Degree of spin polarisation near the Fermi level and Fermi velocity of crystals that contain antimony

Calculated data: degree of spin polarisation near the Fermi level and Fermi velocity of 6 crystals that contain antimony. Method: LDA. Program: GPAW. Unlike the other columns, the mean atomic mass is derived from the formula.

```
crystal                degree of spin polarisation (%)  mean atomic mass (u)  mean Fermi velocity (×10⁵ m/s)
FeSb (NiAs type)                                 27.74                    89                             3.5
TiFeSb (half-Heusler)                            29.09                    75                             1.9
MnSiSb2 (P3m1)                                   44.90                    82                             3.6
MnPdSb (half-Heusler)                            91.98                    94                             8.6
MnPtSb (half-Heusler)                            99.10                   124                             8.1
MnCoSb (half-Heusler)                            99.93                    79                             3.9
```

A higher Fermi velocity mostly goes with a higher degree of spin polarisation near the Fermi level in this table. Compare MnPdSb with MnCoSb. MnPdSb has the higher Fermi velocity (8.6 ×10⁵ m/s against 3.9 ×10⁵ m/s), but its degree of spin polarisation near the Fermi level is lower (91.98 % against 99.93 %). The degree of spin polarisation near the Fermi level of MnCoSb is 99.93 %, the highest here. The degree of spin polarisation near the Fermi level of FeSb is 27.74 %, the lowest here.